Using VASP 6.6.1 with PBE, I obtained substitution energy and maximum gap near the Fermi level for 11 point defects in crystals that contain phosphorus. These are listed in the table.

| crystal | crystal structure | defect | substitution energy (eV) | max. gap near the Fermi level (eV) |
|---|---|---|---|---|
| GaPO4 | I-4 | V-doped, cell of 30 atoms | 0.0 | 3.664 |
| Al3GaAsP3 | Pmm2 | Hg-doped, cell of 32 atoms | 2.0 | 1.258 |
| AlGa3AsP3 | Amm2 | In-doped, cell of 32 atoms | 0.9 | 1.023 |
| AlB2P3 | Cmc2_1 | Hg-doped, cell of 72 atoms | 2.5 | 0.992 |
| BP | I-4m2 | S-doped, +1.6% biaxial strain in the (001) plane, cell of 32 atoms | 1.8 | 0.827 |
| Al2In3P5 | R3m | Ge-doped, cell of 30 atoms | 1.7 | 0.655 |
| Cu6As2P3Br3 | R3 | Pb-doped, cell of 28 atoms | -0.1 | 0.511 |
| Al3B2As3P2 | R3m | Si-doped, cell of 30 atoms | 2.2 | 0.423 |
| GaInP2 | P3m1 | Cd-doped, cell of 36 atoms | 0.9 | 0.321 |
| Al2SbP | Ima2 | As-doped, cell of 32 atoms | 0.1 | 0.309 |
| RuP2 | Pnnm | Rh-doped, cell of 24 atoms | 0.2 | 0.218 |

The highest substitution energy in the table belongs to Hg-doped AlB2P3 (2.5 eV), the lowest to Pb-doped Cu6As2P3Br3 (-0.1 eV). The maximum gap near the Fermi level and the substitution energy do not appear to be related in any clear way here. Among the entries, 3 crystals contain boron. Their mean substitution energy comes to 2.2 eV, while the remaining crystals give 0.7 eV.